Calculations with MACE-MPA-0 in MACE gave the volume per atom, minimum optical phonon frequency and formation energy listed here for 10 crystals that contain bismuth.

| crystal | volume per atom (Å³) | min. optical phonon at Γ (cm⁻¹) | formation energy (eV/atom) |
|---|---|---|---|
| NaTi2BiO6 (P4/mmm) | 11.89 | -174.6 | -2.52 |
| AlBi3O6 (Cm) | 15.01 | -130.4 | -1.68 |
| Ca2TaBiO6 (P4/mmm) | 15.19 | -230.8 | -2.33 |
| Sr2NbBiO6 (I4/m) | 15.38 | -113.0 | -2.57 |
| KLaHfBiO6 (F-43m) | 15.20 | -252.4 | -2.49 |
| KTi2BiSe6 (P4/mmm) | 25.55 | -67.0 | -0.75 |
| Cd2BiTe6N (P31m) | 29.53 | 10.3 | 0.13 |
| LiTbBi (half-Heusler) | 24.50 | 99.8 | -0.40 |
| LiPt4Bi2P (P4/mmm) | 24.90 | -55.0 | -0.24 |
| Ge2Bi2Se5 (Cm) | 28.88 | -85.7 | -0.28 |

Of all entries, LiTbBi has the highest minimum optical phonon frequency (99.8 cm⁻¹) and KLaHfBiO6 the lowest (-252.4 cm⁻¹). Crystals with a higher formation energy mostly have a higher minimum optical phonon frequency as well. Ca2TaBiO6 and Sr2NbBiO6 go against this tendency. The formation energy of Ca2TaBiO6 is higher (-2.33 eV/atom against -2.57 eV/atom), yet its minimum optical phonon frequency is lower: -230.8 cm⁻¹ against -113.0 cm⁻¹. Splitting the table gives a mean minimum optical phonon frequency of -180.2 cm⁻¹ for the 5 crystals that contain oxygen and -19.5 cm⁻¹ for all others. Where the table gives a negative frequency, the mode is imaginary, and the structure in this form is therefore not stable.